The table below lists the gap between filled and empty levels and maximum atomic spin moment of 6 point defects in crystals that contain zirconium, all calculated with PBEsol in Quantum ESPRESSO. All calculations start from structures relaxed earlier with PBE.

| crystal | crystal structure | defect | gap between filled and empty levels (eV) | max. spin moment of an atom (μB) |
|---|---|---|---|---|
| BaSrZr2O6 | I-42m | 16.7% N | 0.000 | 0.6 |
| SrZrO3 | Pnma | 25% Na | 0.000 | 0.1 |
| ZrHf3O8 | Pmm2 | Ta-doped, cell of 24 atoms | 0.000 | 0.3 |
| ZrO2 | P4_2/nmc | Bi-doped, cell of 24 atoms | 0.166 | 0.1 |
| ZrHf2N4 | Pm | F interstitial, cell of 29 atoms | 0.236 | 0.4 |
| ZrHfO4 | P-4m2 | N-doped, cell of 24 atoms | 0.263 | 0.5 |

Comparing gap between filled and empty levels with maximum atomic spin moment across the table reveals no clear pattern.